### Calculated densities of states near the Fermi level for crystals of space group R3m

We ran LAK calculations in VASP 6.6.1 on 14 crystals of space group R3m, and the table shows the resulting densities of states near the Fermi level. The geometries were taken from an earlier relaxation with PBE. Unlike the other columns, the mean atomic mass comes straight from the formula rather than from the calculations.

```
crystal,mean atomic mass (u),DOS within 0.2 eV of the Fermi level (states/eV per atom)
SiGe2Sn,73.0,0.01
InAuTeS,117.9,0.03
Al2Ga2As3N,54.0,0.06
GaInAsN,68.4,0.07
Mg2HgGeO4,48.2,0.16
Hg2BiCl,161.4,0.20
Ag3Au3Sn2,144.0,0.23
GePb2C,124.8,0.24
Nb2Si3C5,33.0,0.28
Li4In2CdPd,59.5,0.32
Mn2NiAuPb2,130.0,0.40
Sn5Bi3,152.6,0.44
TaNb2WGe4,105.1,0.48
SnSb2P2I2,96.9,0.57
```

No clear trend links the mean atomic mass to the density of states near the Fermi level in the data shown here. The density of states near the Fermi level ranges from 0.01 states/eV per atom for SiGe2Sn up to 0.57 states/eV per atom for SnSb2P2I2.